**Comparing layer spacing, mean nearest-neighbour distance and energy above the bulk across sheets that contain tin**

The table lists the layer spacing, mean nearest-neighbour distance and energy above the bulk of 7 sheets that contain tin. All values were calculated with CHGNet 0.3.0+D3(BJ) in the chgnet package.

| crystal | form | layer spacing (Å) | mean nearest-neighbour distance (Å) | energy above the bulk (J/m²) |
|---|---|---|---|---|
| SnO2 | 2 layers | 4.5900 | 2.116 | 0.4 |
| SnO | 4 layers | 5.6488 | 2.155 | 0.4 |
| Zr2PtSnS8 | 2 layers | 5.5226 | 2.477 | 0.5 |
| ZrSnS4 | 2 layers | 5.6902 | 2.564 | 0.4 |
| SnS2 | 2 layers | 5.7862 | 2.580 | 0.4 |
| SnSeS | 2 layers | 5.8163 | 2.630 | 0.4 |
| SnSe2 | 4 layers | 5.9300 | 2.727 | 0.4 |

In most cases, a larger mean nearest-neighbour distance goes with a larger layer spacing. There may be exceptions. Zr2PtSnS8 does not fit the trend when compared with SnO. It has the larger mean nearest-neighbour distance of the two (2.477 Å and 2.155 Å). However, its layer spacing is smaller (5.5226 Å and 5.6488 Å). Of all the crystals, SnSe2 has the largest mean nearest-neighbour distance (2.727 Å). SnO2 has the smallest mean nearest-neighbour distance (2.116 Å).